The table lists the volume per atom and density of 10 crystals that contain scandium. All values were calculated with PBEsol in VASP.

```
crystal	volume per atom (Å³)	density (g/cm³)
Sc4AlGa3O12 (R3)	10.5	4.8
Sc5In2N7 (C2/m)	11.6	5.7
Sc2CN (P4/mmm)	11.8	4.1
Lu2YSc3O9 (P3m1)	11.8	6.7
ScZr2InN4 (Cmmm)	11.9	7.0
Li2ScRhO4 (P-3m1)	12.0	3.9
Y3Sc4GaN8 (Pmmm)	12.2	5.3
La2ScBiO6 (Fm-3m)	15.1	6.9
Sc2Nb2Al3 (P6/mmm)	17.8	4.8
LaSc3As4 (Pm-3m)	22.3	5.3
```

The volume per atom varies without a clear pattern as the density changes. Divide the mean atomic mass by the volume per atom to get the density. For u and Å³, the factor 1.6605 converts the result to g/cm³. The largest value of the volume per atom is 22.3 Å³, for LaSc3As4. The smallest is 10.5 Å³, for Sc4AlGa3O12.